Data for films with (110) faces: minimum direct gap, ionisation energy and electron affinity

Listed here are the minimum direct gap, ionisation energy and electron affinity of 13 films with (110) faces, each value calculated with PBE0@PBE in GPAW. For the structures I relied on a prior relaxation with PBE.

| crystal | crystal structure | film | minimum direct gap (eV) | ionisation energy (eV) | electron affinity (eV) |
|---|---|---|---|---|---|
| SnS2(110) | I-42d | 6.5 Å | 3.45 | 7.741 | 4.31 |
| HfSiO4(110) | F-43m | 8.7 Å | 3.25 | 7.537 | 4.30 |
| NbBO4(110) | I4_1/amd | 6.7 Å | 5.49 | 9.462 | 4.06 |
| InP(110) | zinc blende | 16.9 Å | 2.13 | 5.914 | 3.78 |
| CsKSnCl6(110) | F-43m | 7.4 Å | 4.88 | 8.600 | 3.72 |
| SiO2(110) | I-42d | 8.9 Å | 6.30 | 9.973 | 3.70 |
| GaAs(110) | zinc blende | 12.2 Å | 2.09 | 5.625 | 3.53 |
| Pb6Te2SeS3(110) | P2/m | 3.8 Å | 1.68 | 5.067 | 3.39 |
| AgGaS2(110) | I-42d | 4.1 Å | 4.48 | 7.547 | 3.27 |
| HfGeTe4(110) | Cmc2_1 | 3.8 Å | 2.81 | 5.830 | 3.11 |
| SiC(110) | zinc blende | 9.3 Å, H-capped | 3.61 | 6.052 | 2.44 |
| KI(110) | CsCl type | 9.2 Å | 4.62 | 6.065 | 1.45 |
| Rb2BrCl(110) | P4/mmm | 11.6 Å | 5.77 | 6.711 | 0.94 |

In this table the largest minimum direct gap belongs to SiO2(110), with 6.30 eV, and the smallest minimum direct gap to Pb6Te2SeS3(110), with 1.68 eV. In most pairs of crystals, the one with the larger minimum direct gap also has the higher ionisation energy. One deviation concerns KI(110) and SnS2(110): with 4.62 eV against 3.45 eV, KI(110) has the larger minimum direct gap, yet its ionisation energy, 6.065 eV, is lower than the 7.741 eV of SnS2(110). SiC(110) and HfSiO4(110) also go against the tendency: SiC(110) has the larger minimum direct gap (3.61 eV against 3.25 eV), yet its ionisation energy is lower than that of HfSiO4(110) (6.052 eV against 7.537 eV). The 3 crystals that contain oxygen have a mean minimum direct gap of 5.01 eV, the others one of 3.55 eV.